For 8 crystals that contain phosphorus, the density and mean nearest-neighbour distance were calculated with PET-OMAD-S using UPET, and the results are given in the table. The mean atomic mass listed in the table is obtained from the formula alone, not from the calculations.

```
crystal	structure	density (g/cm³)	mean atomic mass (u)	mean nearest-neighbour distance (Å)
Cd3AsP	Pmm2	6.097	88.6	2.675
In7As5P2	R3m	5.366	88.6	2.596
GaIn2SbP2	Imm2	5.107	80.5	2.466
GaInSbP3	P3m1	4.525	66.5	2.487
AlGa7As6P2	R3	5.262	64.2	2.393
Zn2PBr	P3m1	4.304	60.4	2.354
Al3InAs2P2	C2	3.719	50.9	2.412
AlB5P2N4	Cm	2.475	16.6	1.522
```

The density is highest for Cd3AsP (6.097 g/cm³) and lowest for AlB5P2N4 (2.475 g/cm³). A broad positive relation between density and mean atomic mass is seen: the crystals with a higher density mostly show a higher mean atomic mass. The tendency does not hold for AlGa7As6P2 and GaIn2SbP2. With a density of 5.262 g/cm³, AlGa7As6P2 exceeds GaIn2SbP2 (5.107 g/cm³), but its mean atomic mass, 64.2 u, is lower than that of GaIn2SbP2, 80.5 u. For GaIn2SbP2, a higher mean atomic mass is found than for AlGa7As6P2, yet its density is lower. Its atoms take up more room, at 26.18 Å³ against 20.25 Å³, and this accounts for the difference. The 3 crystals that contain aluminium have a mean density of 3.819 g/cm³, compared with 5.080 g/cm³ for the remaining crystals.